### Crystals that contain oxygen: band gaps

For 14 crystals that contain oxygen, band gaps were computed at the revPBE level using FLEUR and are summarized in the table. The calculations used structures relaxed at the PBE level. Unlike the other columns, the mean atomic mass follows from the chemical formula rather than from calculation.

| crystal | structure | mean atomic mass (u) | band gap (eV) |
|---|---|---|---|
| HfO2 | P2_1/c | 70.2 | 4.128 |
| GeSnO4 | P2/c | 42.6 | 1.284 |
| TiIrO4 | I-4m2 | 50.7 | 0.000 |
| SrTiO3 | Amm2 | 36.7 | 2.061 |
| Y2O3 | Ia-3 | 45.2 | 4.276 |
| La2AlFeO6 | R-3 | 45.7 | 0.757 |
| AlAgO2 | R-3m | 41.7 | 1.441 |
| GaInO3 | R32 | 46.5 | 1.467 |
| Li6BrClO2 | P4/mmm | 18.9 | 4.726 |
| Ba2HfPbO6 | P4/mmm | 75.6 | 0.201 |
| Au5Pb2O6 | P-31m | 115.0 | 0.000 |
| CaMoGeO6 | P312 | 33.9 | 1.941 |
| BaSrTi2O6 | Fm-3m | 41.7 | 1.814 |
| Li2O | antifluorite | 10.0 | 5.085 |

The data show a general trend of mean atomic mass falling with increasing band gap. For HfO2 and GeSnO4 the trend does not hold: HfO2 has the larger band gap (4.128 eV, 1.284 eV for GeSnO4), and its mean atomic mass of 70.2 u is higher than the 42.6 u of GeSnO4.